# Poisson's ratio, bulk modulus and volume per atom of crystals of four elements

The values below are calculated with EAM in LAMMPS 22 Jul 2025 and cover the Poisson's ratio, bulk modulus and volume per atom of 10 crystals of four elements.

| crystal | Poisson's ratio | bulk modulus (GPa) | volume per atom (Å³) |
|---|---|---|---|
| Fe5Ni4AgPt2 (Pmm2) | 0.4014 | 137 | 12.210 |
| AlNiCu2Ag (Pm) | 0.3760 | 114 | 13.994 |
| Ta4Co2WMo (P4/nmm) | 0.3609 | 169 | 15.893 |
| NiCu7Ag2Pt2 (Pmm2) | 0.3608 | 121 | 12.895 |
| Fe2CoNi2Pd3 (Amm2) | 0.3600 | 161 | 12.816 |
| CoNiCuPd (Pmm2) | 0.3520 | 144 | 12.351 |
| Fe2Co2Ni3Pd (Pmm2) | 0.3400 | 152 | 11.744 |
| Fe2Ni8PdPt (Pm) | 0.3389 | 173 | 11.531 |
| Co2Ni8PdPt (Pm) | 0.3383 | 185 | 11.504 |
| Fe2Ni8PdPt (P2/m) | 0.3343 | 174 | 11.489 |

With 0.4014, Fe5Ni4AgPt2 tops the table in Poisson's ratio, and Fe2Ni8PdPt (P2/m) comes last with 0.3343. In most cases, the crystal with the larger volume per atom also has the higher Poisson's ratio. The tendency does not hold for NiCu7Ag2Pt2 and Fe5Ni4AgPt2. With a volume per atom of 12.895 Å³, NiCu7Ag2Pt2 exceeds Fe5Ni4AgPt2 (12.210 Å³) in this respect, but its Poisson's ratio of 0.3608 is lower than that of Fe5Ni4AgPt2, which is 0.4014. Separating the 3 crystals that contain silver from the rest gives mean values of Poisson's ratio of 0.3794 and 0.3463, respectively.